The minimum direct gaps of crystals that contain sulfur

The following table gives calculated values for 6 crystals that contain sulfur: the minimum direct gaps, obtained with LDA in Elk 10.4.9. The geometry of each crystal was taken from a previous relaxation with HSE06+D3. Note on the mass column: these values follow from the formulas and are not calculated results.

```
crystal	structure	mean atomic mass (u)	minimum direct gap (eV)
CSO	R3m	20	4.91
SiS2	CdI2 type	31	1.85
ZrS2	CdI2 type	52	1.55
MoS2	P6_3/mmc	53	1.74
SnS2	CdI2 type	61	1.77
Zr2PtS6	P-31m	63	1.26
```

The minimum direct gap mostly runs against the mean atomic mass: crystals with a higher mean atomic mass generally show a smaller minimum direct gap. An exception can be seen in SnS2 and ZrS2. With a mean atomic mass of 61 u against 52 u, SnS2 has the higher mean atomic mass, and still its minimum direct gap is larger: 1.77 eV against 1.55 eV for ZrS2. With 4.91 eV, the minimum direct gap of CSO is the largest in the table. The minimum direct gap of Zr2PtS6, 1.26 eV, is the smallest.